**Formation energy, density and mean nearest-neighbour distance of crystals that contain tin**

The table below lists the formation energy, density and mean nearest-neighbour distance of 12 crystals that contain tin, which I calculated with PBE+D3(BJ) in SIESTA. The mean atomic mass was not a result of the calculations but followed from the formula.

| crystal | mean atomic mass (u) | formation energy (eV/atom) | density (g/cm³) | mean nearest-neighbour distance (Å) |
|---|---|---|---|---|
| SiSnC2 (P6_3mc) | 42.7 | 0.423 | 5.3 | 1.9654 |
| Sn3N4 (Fd-3m) | 58.9 | -0.006 | 7.1 | 2.1561 |
| Mg6SiGeSn (Imm2) | 40.6 | -0.193 | 3.0 | 2.7603 |
| Sn3Se5S (R3) | 87.0 | -0.428 | 5.7 | 2.6981 |
| MgSnN2 (R3m) | 42.8 | -0.429 | 4.9 | 2.0657 |
| ZnCdSnO4 (Pmma) | 51.5 | -1.465 | 6.4 | 2.0545 |
| CdSnO3 (Pnma) | 55.8 | -1.558 | 7.4 | 2.1376 |
| CdSnO3 (R-3) | 55.8 | -1.573 | 6.9 | 2.1207 |
| Sr6SnPbO2 (Fm-3m) | 88.4 | -1.692 | 5.4 | 2.7771 |
| MgSnO2 (P2_1/m) | 43.8 | -1.914 | 4.5 | 2.0617 |
| MgSnO3 (R32) | 38.2 | -2.143 | 5.4 | 2.0638 |
| Li2SnF6 (P-31m) | 27.4 | -2.970 | 4.2 | 2.0094 |

- Crystals with a higher density mostly had a higher mean atomic mass as well.
- One exception was CdSnO3 (Pnma): its density was higher than that of Sr6SnPbO2 (7.4 g/cm³ against 5.4 g/cm³), yet its mean atomic mass was lower (55.8 u against 88.4 u).
- The lower density of Sr6SnPbO2 despite its heavier atoms came down to volume. Each atom occupied 27.0 Å³ in Sr6SnPbO2 but only 12.6 Å³ in CdSnO3 (Pnma), and density is mean atomic mass divided by volume per atom.
- Averaged over the 3 crystals that contain cadmium, the density was 6.9 g/cm³. For the others the mean was 5.1 g/cm³.